VASP calculations with TPSS gave the minimum direct gap and volume per atom of the 11 crystals that contain gallium set out in the table. The column of mean atomic mass comes from the chemical formula, not from the calculations.

| crystal | structure | mean atomic mass (u) | minimum direct gap (eV) | volume per atom (Å³) |
|---|---|---|---|---|
| GaInAsP | Pmm2 | 73 | 0.28 | 24.7 |
| GaInP2 | R3m | 62 | 0.71 | 23.4 |
| GaInP2 | P-4m2 | 62 | 0.95 | 23.3 |
| AlGa2As3 | I-4m2 | 65 | 0.92 | 23.3 |
| Al2GaAs2P | P3m1 | 51 | 1.46 | 22.4 |
| GaP | zinc blende | 50 | 1.87 | 20.6 |
| Al3GaOs2 | C2 | 89 | 0.97 | 14.0 |
| AlGaIn2N4 | Pm | 48 | 0.50 | 13.4 |
| GaN | wurtzite | 42 | 1.74 | 11.6 |
| ZnGa4CdO8 | F-43m | 42 | 2.03 | 11.2 |
| GaAlN2 | P4/nmm | 31 | 2.32 | 9.0 |

- The largest minimum direct gap in the table belongs to GaAlN2 (2.32 eV), and the smallest to GaInAsP (0.28 eV).
- On the whole, crystals with a larger volume per atom have a smaller minimum direct gap. The tendency is not without exceptions.
- Compare GaInP2 (P-4m2) and AlGaIn2N4. Although GaInP2 (P-4m2) has the larger volume per atom (23.3 Å³, with 13.4 Å³ for AlGaIn2N4), its minimum direct gap is larger, at 0.95 eV against 0.50 eV.
- Taking only the 4 crystals that contain indium gives a mean minimum direct gap of 0.61 eV. The rest of the table gives 1.62 eV.